## Crystals that contain platinum: calculated Poisson's ratio, elastic constant C11 and mean nearest-neighbour distance

Using SevenNet, we computed the Poisson's ratio, elastic constant C11 and mean nearest-neighbour distance of 17 crystals that contain platinum at the SevenNet-0 level. The results are listed in the table.

| crystal | structure | Poisson's ratio | C11 (GPa) | mean nearest-neighbour distance (Å) |
|---|---|---|---|---|
| PdPt | P4/mmm | 0.3842 | 300.6 | 2.7745 |
| TaPt6Mo | P-6m2 | 0.4104 | 295.1 | 2.7801 |
| Fe2Co3Cu2Pt7 | P4mm | 0.3611 | 287.4 | 2.6513 |
| CoNi2Pt2Si4 | P3m1 | 0.4435 | 273.0 | 2.3075 |
| Al4Ni2PtRu | R-3m | 0.4152 | 242.8 | 2.5332 |
| Cu3AgPt | R3m | 0.3736 | 234.5 | 2.5917 |
| YPt3 | Cu3Au type | 0.3793 | 218.5 | 2.9200 |
| Cu5Pt3 | P-6m2 | 0.4201 | 211.6 | 2.4443 |
| YFeNi3Pt | P-6m2 | 0.3484 | 210.3 | 2.5411 |
| FeHgPt2 | P4/mmm | 0.4507 | 204.7 | 2.6758 |
| Sr2Pt3O8 | R-3m | 0.3609 | 196.0 | 2.1139 |
| Fe3Co2Pt | P4/mmm | 0.3154 | 183.8 | 2.5086 |
| Al6NiCuPt2 | P3m1 | 0.3826 | 183.5 | 2.4806 |
| Co3Pt4Sn4 | P3m1 | 0.4714 | 151.2 | 2.6217 |
| ScPt | CsCl type | 0.4690 | 132.8 | 2.8646 |
| La2PdPtBi2 | R3m | 0.3488 | 98.7 | 2.9951 |
| Li2PtC2 | P-3m1 | 0.3329 | 46.9 | 1.8602 |

We find no evident connection between the mean nearest-neighbour distance and the Poisson's ratio for this set of crystals. Fe3Co2Pt and Al6NiCuPt2 have nearly the same mean nearest-neighbour distance (2.5086 Å and 2.4806 Å) but clearly different values of the Poisson's ratio (0.3154 and 0.3826). Whether all of these crystals can actually be made is not something these calculations can show, and some are known only on paper.